**The band gaps of crystals that contain scandium**

The following table gives the calculated band gaps of 9 crystals that contain scandium. The calculations were carried out with LDA in VASP. Prior to these calculations, the structures had been relaxed with rVV10. The mean atomic mass is included for comparison. It is obtained from the formula rather than from the calculations.

```
crystal                band gap (eV)  mean atomic mass (u)
ScBiSb2Te6 (Cm)                0.538                 126.3
ScGe2SbTe5 (P3m1)              0.412                 105.6
ScInGe2Te5 (P3m1)              0.000                 104.8
Sc2GaInGe4Te10 (P3m1)          0.000                 102.3
ScGaGe2Te5 (P3m1)              0.000                  99.8
Sc2Ge2Te5 (P-3m1)              0.673                  97.0
Sc2Ge2Se5 (P-3m1)              0.753                  70.0
Sc2CCl2 (P-3m1)                0.721                  34.6
ScAlBN3 (P-3m1)                0.000                  20.8
```

Within this set of crystals, the band gap shows no evident dependence on the mean atomic mass. The comparison of ScGe2SbTe5 with ScInGe2Te5 is instructive. With a mean atomic mass of 105.6 u and 104.8 u, respectively, the two are almost alike in this respect, but their band gaps of 0.412 eV and 0.000 eV are clearly distinct.